Computed values of mean nearest-neighbour distance and surface energy for films that contain phosphorus

The table below lists the mean nearest-neighbour distance and surface energy of 15 films that contain phosphorus, as calculated with PET-OMAD-S in UPET 0.3.1.

\begin{tabular}{lrrrr}
\hline
crystal & crystal structure & film & mean nearest-neighbour distance (Å) & surface energy (J/m²) \\
\hline
B2PN(11-20) & R3m & 5.8 Å & 1.57 & 0.4 \\
BP(10-10) & wurtzite & 5.5 Å & 1.87 & 1.7 \\
HgP4(010) & P2\_1/c & 10.4 Å & 2.26 & 0.6 \\
Al4GaP5(11-20) & R3m & 3.9 Å & 2.29 & 0.8 \\
GaP(110) & zinc blende & 15.6 Å & 2.34 & 0.9 \\
GaInP2(100) & Pmn2\_1 & 4.0 Å & 2.35 & 0.6 \\
Al3As2P(11-20) & P3m1 & 9.9 Å & 2.39 & 0.8 \\
Al6As5P(010) & Cm & 6.0 Å & 2.41 & 0.8 \\
WP(11-20) & WC type & 9.6 Å & 2.42 & 2.5 \\
AlIn2AsP2(11-20) & P3m1 & 4.2 Å & 2.42 & 0.6 \\
BaCuP(11-20) & P6\_3/mmc & 4.2 Å & 2.48 & 0.7 \\
Nb2AsP(010) & Imm2 & 8.5 Å & 2.51 & 2.6 \\
TaAsP(110) & C2/m & 12.3 Å & 2.53 & 1.6 \\
In3AsP2(11-20) & P3m1 & 6.4 Å & 2.55 & 0.7 \\
In3SbAsP(11-20) & P3m1 & 8.7 Å & 2.61 & 0.5 \\
\hline
\end{tabular}

In these data the mean nearest-neighbour distance shows no consistent dependence on the surface energy. For the 4 crystals that contain indium, the surface energy averages 0.6 J/m². The other crystals have a mean value of 1.2 J/m². The surface energy ranges from 0.4 J/m² for B2PN(11-20) to 2.6 J/m² for Nb2AsP(010).